# Computed Fermi velocity and density of states near the Fermi level for elemental crystals

We calculated the Fermi velocity and density of states near the Fermi level of 9 elemental crystals with WC in FLEUR. The table collects the results. Prior to these calculations, the structures were relaxed with LDA.

| crystal | mean Fermi velocity (×10⁵ m/s) | DOS within 0.2 eV of the Fermi level (states/eV per atom) |
|---|---|---|
| Ni (hcp) | 2.24 | 1.9 |
| Co (bcc) | 3.30 | 1.4 |
| Co (fcc) | 3.79 | 1.1 |
| Fe (bcc) | 4.41 | 0.9 |
| Ag (hcp) | 12.89 | 0.3 |
| Sn (I4_1/amd) | 13.14 | 0.5 |
| Au (fcc) | 13.49 | 0.3 |
| Ag (bcc) | 13.94 | 0.3 |
| Te (Pm-3m) | 16.16 | 0.5 |

Where the density of states near the Fermi level is higher, the Fermi velocity is mostly lower. Compared with Ag (hcp), Te has the higher density of states near the Fermi level (0.5 states/eV per atom against 0.3 states/eV per atom), yet its Fermi velocity is higher, at 16.16 ×10⁵ m/s against 12.89 ×10⁵ m/s.